Crystals that contain gallium and their elastic constant C11 and elastic constant C13

Below are the elastic constant C11 and elastic constant C13 of 13 crystals that contain gallium. All values were calculated with PBEsol using the unnamed code.

```
crystal      structure  C11 (GPa)  C13 (GPa)
Rb4NbGaF12       P-3m1         40       6.84
GaCuHg2Te4         I-4         65      40.71
LiGaS2           I-42d         66      41.49
Ga2In5Sb7          R3m         77      25.53
Ga3In2Sb5        I-4m2         84      35.67
AlGa2In2Sb5      I-4m2         86      35.99
GaIn5As6          P31m         96      30.99
AlGaIn2S6        P-6m2        117      48.32
Al3GaInP5          R3m        147      44.11
Sc2Ga2As3N      I4/mmm        211      39.48
NbGaN2            P3m1        284     130.68
Ga3InN4         I4/mmm        320     154.85
Ga2InN3          P-3m1        390      94.28
```

On the whole, the elastic constant C13 follows the elastic constant C11 upward, although some crystals may not fit the trend. GaIn5As6 and GaCuHg2Te4 go against this. The elastic constant C11 of GaIn5As6 is higher (96 GPa versus 65 GPa), but its elastic constant C13, 30.99 GPa, is lower than the 40.71 GPa of GaCuHg2Te4.

A further exception is AlGa2In2Sb5 compared with LiGaS2. Although the elastic constant C11 of AlGa2In2Sb5 is higher (86 GPa versus 66 GPa), its elastic constant C13 is lower (35.99 GPa versus 41.49 GPa). At the top end of the elastic constant C11 column is Ga2InN3 (390 GPa), and at the bottom end is Rb4NbGaF12 (40 GPa).

These calculations don't settle whether each crystal can be made. A few of them exist only on paper so far.